**Computed lattice parameter c and density for a set of crystals of the NiAs type**

The table lists the lattice parameter c and density of 14 crystals of the NiAs type. All values were calculated with MACE-MPA-0 in MACE.

| crystal | c (Å) | density (g/cm³) |
|---|---|---|
| PtSn | 5.552 | 12.448 |
| VP | 6.136 | 5.159 |
| SmY | 11.581 | 6.016 |
| WN | 5.783 | 16.519 |
| NbRu | 5.518 | 8.914 |
| SnSe | 7.328 | 5.866 |
| NiSi | 4.860 | 5.660 |
| CuSn | 5.087 | 7.813 |
| MnAs | 5.589 | 6.534 |
| PtGe | 5.431 | 12.685 |
| CaTe | 7.647 | 4.194 |
| SmGd | 11.609 | 7.705 |
| NbRh | 5.379 | 8.939 |
| LiB | 3.097 | 1.360 |

Of the crystals listed, WN has the highest density, at 16.519 g/cm³. The lowest density belongs to LiB, at 1.360 g/cm³. The density and the lattice parameter c do not appear to be related in any clear way in these data. The density is almost identical for CuSn (7.813 g/cm³) and SmGd (7.705 g/cm³). The lattice parameter c, by contrast, is 5.087 Å for CuSn and 11.609 Å for SmGd.